The values in the following table are basal-plane phonon-limited resistivity at 300 K and density for 16 crystals that contain niobium, all computed with r2SCAN in the unnamed code.

| crystal | basal-plane phonon-limited resistivity at 300 K (μΩ cm) | density (g/cm³) |
|---|---|---|
| TiNbN (P3m1) | 39.6 | 6.614 |
| Nb2AlC (R3m) | 11.4 | 6.415 |
| TaNbN2 (P-3m1) | 20.1 | 11.600 |
| NbN (P-62m) | 14.0 | 7.744 |
| TiNb2Si2 (P4/mbm) | 34.1 | 6.199 |
| NbGaCo2 (P4/mmm) | 16.4 | 9.188 |
| HfNbSi (P3m1) | 23.4 | 8.701 |
| NbNi3 (P6_3/mmc) | 25.4 | 9.282 |
| Nb2Mo (P-3m1) | 9.0 | 9.125 |
| HfNb5N6 (P-6m2) | 27.1 | 9.316 |
| NbCo2Rh (P4/mmm) | 10.4 | 10.278 |
| Ti3NbAl2N2 (P3m1) | 20.5 | 4.965 |
| TaNbSi (P3m1) | 18.7 | 9.478 |
| NbWCN (P3m1) | 28.0 | 11.752 |
| NbPtIrRu (P4mm) | 13.0 | 15.887 |
| ZrNbC2 (R-3m) | 24.4 | 7.155 |

The basal-plane phonon-limited resistivity at 300 K is highest for TiNbN, with 39.6 μΩ cm, and lowest for Nb2Mo, with 9.0 μΩ cm. In this table I see no clear relation between density and basal-plane phonon-limited resistivity at 300 K.